### Crystals of three elements: calculated elastic constant C44, elastic constant C12, minimum optical phonon frequency and shear modulus

For 21 crystals of three elements, the elastic constant C44, elastic constant C12, minimum optical phonon frequency and shear modulus were calculated with SevenNet-0+D3(BJ) in SevenNet. The values are collected in the following table.

| crystal | C44 (GPa) | C12 (GPa) | min. optical phonon at Γ (cm⁻¹) | shear modulus (GPa) |
|---|---|---|---|---|
| Zr3Hf2O10 (R-3m) | 133 | 158 | 73 | 98.85 |
| MgSn5O6 (P4mm) | 1 | 67 | 11 | 11.85 |
| Ga7InS8 (P3m1) | 8 | 38 | 14 | 15.83 |
| Ga4BiSb3 (P-4m2) | 18 | 33 | 39 | 15.10 |
| ZnSnO2 (I4mm) | 10 | 104 | 125 | 16.44 |
| Al4BiSb3 (P-4m2) | 20 | 37 | 45 | 16.40 |
| CdHg4S5 (I-4m2) | 14 | 41 | 15 | 8.14 |
| Al2AsP (R3m) | 28 | 64 | 95 | 32.55 |
| Bi5SbSe6 (P3m1) | 18 | 32 | 18 | 12.55 |
| In2TeSe (P3m1) | 3 | 24 | 12 | 7.52 |
| CsRbS (P4/nmm) | 4 | 14 | 25 | 5.42 |
| Zn4TeSe3 (P3m1) | 16 | 53 | 34 | 18.76 |
| MgGeO3 (R32) | 90 | 134 | 200 | 90.66 |
| Mg4TeSe3 (P3m1) | 15 | 39 | 38 | 17.28 |
| ZrPdGe (half-Heusler) | 22 | 133 | 169 | 18.01 |
| Bi2TeSe (P3m1) | 19 | 32 | 18 | 14.05 |
| SiCO4 (F-43m) | 96 | 172 | -192 | 66.26 |
| LiInO2 (P4/nmm) | 24 | 59 | 53 | 35.89 |
| Zn2PbO4 (spinel) | 56 | 131 | 90 | 29.44 |
| In4Se3S (P3m1) | 6 | 33 | 18 | 12.30 |
| MgB2F8 (P-3m1) | 24 | 30 | 12 | 19.91 |

Among these crystals, Zr3Hf2O10 has the highest shear modulus, at 98.85 GPa, and CsRbS the lowest, at 5.42 GPa. A crystal with a higher elastic constant C44 usually also has a higher shear modulus, with some exceptions. The trend does not hold for Bi5SbSe6 and ZnSnO2. Although the elastic constant C44 of Bi5SbSe6 is higher, at 18 GPa compared with 10 GPa, its shear modulus is lower: 12.55 GPa against 16.44 GPa. Where the table shows a negative phonon frequency, the mode is imaginary. This implies that the structure is not a stable one as it stands.